# Table: density of states near the Fermi level and lattice parameter a of crystals of space group P-6m2 that contain tellurium

Values of density of states near the Fermi level and lattice parameter a were calculated for 7 crystals of space group P-6m2 that contain tellurium using vdW-DF-cx in SIESTA and are tabulated here.

| crystal | DOS within 0.2 eV of the Fermi level (states/eV per atom) | a (Å) |
|---|---|---|
| TaMoTe2S2 | 0.770 | 3.3344 |
| ZrMoTe2S2 | 0.582 | 3.3253 |
| ReMoTe4 | 0.613 | 3.5666 |
| WSnTe4 | 0.425 | 3.5929 |
| HfMoTe2S2 | 0.545 | 3.3133 |
| TiMoTe2S2 | 0.826 | 3.3298 |
| ReWTe4 | 0.582 | 3.5658 |

In this set, the density of states near the Fermi level does not follow the lattice parameter a in any clear way. A close match in lattice parameter a (3.3253 Å for ZrMoTe2S2, 3.3298 Å for TiMoTe2S2) does not carry over to density of states near the Fermi level, which is 0.582 states/eV per atom for ZrMoTe2S2 and 0.826 states/eV per atom for TiMoTe2S2. Some of these crystals exist only on paper. Calculations of this kind do not tell whether all of them can be made.